### Crystals of space group I4_1/a that contain sulfur: lattice parameter a and band gap

Here we look at 6 crystals of space group I4_1/a that contain sulfur. The table shows their lattice parameter a and band gap. We calculated these values with PBEsol, using the unnamed code. A measured band gap is usually larger than one calculated with PBEsol.

```
crystal  a (Å)  band gap (eV)
BaWS4    6.390           1.40
LaNbS4   6.362           1.21
WPbS4    6.159           0.72
HfGeS4   5.892           0.00
LuNbS4   6.163           0.52
CaWS4    6.141           0.79
```

Now compare the lattice parameter a with the band gap. Crystals with a larger lattice parameter a mostly have a larger band gap as well. This is a tendency, not a strict rule. Be careful with this trend. For LuNbS4, the lattice parameter a is 6.163 Å and the band gap is 0.52 eV. For CaWS4, the lattice parameter a is 6.141 Å and the band gap is 0.79 eV. Here the larger lattice parameter a comes with a band gap that is smaller. Which crystal has the largest lattice parameter a? The answer is BaWS4, with 6.390 Å. The smallest lattice parameter a is found for HfGeS4, with 5.892 Å.